Using SevenNet-l3i5 in SevenNet, I worked out the density and mean nearest-neighbour distance for 13 crystals of space group P4/mmm, and these calculated values make up the table below. The mean atomic mass was not calculated but simply worked out from each formula.

| crystal | density (g/cm³) | mean nearest-neighbour distance (Å) | mean atomic mass (u) |
|---|---|---|---|
| LiScCu2O4 | 4.86 | 2.02 | 30.4 |
| ScAlP2 | 3.15 | 2.59 | 33.5 |
| TiGe2SnO6 | 5.47 | 2.12 | 40.8 |
| MnCrS2 | 4.40 | 2.52 | 42.8 |
| Al4GaCo5 | 6.70 | 2.47 | 47.2 |
| Mn3Co2Ni | 7.80 | 2.49 | 56.9 |
| Ba2ZrPbO6 | 6.98 | 2.31 | 66.9 |
| Cu6PdSn | 9.27 | 2.64 | 75.8 |
| Al2NiPt | 9.51 | 2.57 | 76.9 |
| Cd2TeS | 6.39 | 2.91 | 96.1 |
| AgRh | 10.83 | 2.73 | 105.4 |
| AuPd | 15.05 | 2.84 | 151.7 |
| CaPbBi2 | 8.82 | 3.48 | 166.3 |

Broadly speaking, the mean atomic mass and the density rise together, though there are some exceptions. Cd2TeS goes against this. Its mean atomic mass is higher than that of Mn3Co2Ni (96.1 u against 56.9 u), yet its density is lower (6.39 g/cm³ against 7.80 g/cm³). The volume per atom of Cd2TeS is 24.99 Å³, whereas that of Mn3Co2Ni is 12.11 Å³. This is why Cd2TeS is less dense even though its atoms are heavier, as density is simply the mean atomic mass divided by the volume per atom. The density ranges from 3.15 g/cm³ for ScAlP2 up to 15.05 g/cm³ for AuPd.